The following table collects net spin moments per atom for 10 crystals that contain chromium. These are calculated values, obtained with PBE using CP2K 2026.2. The crystal structures were relaxed beforehand with PBEsol, a different method from the one used for these values. The mean atomic mass follows from the formula alone, so it is not among the calculated results.

```
crystal     structure  mean atomic mass (u)  net moment per atom (μB)
MgCrSi             C2                  34.8                      0.19
KCrCuN2         P-4m2                  36.5                      0.40
NbCrSiC           R3m                  46.2                      0.42
Nb3CrSe6       P6_322                  80.5                      0.30
Zr3CrN4         Pm-3m                  47.7                      0.40
TaCrC2         P4/mmm                  64.2                      0.57
ZrHf2Cr3N6       Amm2                  57.4                      0.67
Ta2CrWN4         Pmm2                  81.7                      0.23
Ta2CrC3          Immm                  75.0                      0.37
Ti4CrMoN6        C2/m                  35.3                      0.20
```

The net spin moment per atom of ZrHf2Cr3N6, 0.67 μB, is the largest in the table, while that of MgCrSi, 0.19 μB, is the smallest. No clear connection between the net spin moment per atom and the mean atomic mass can be seen among the crystals listed.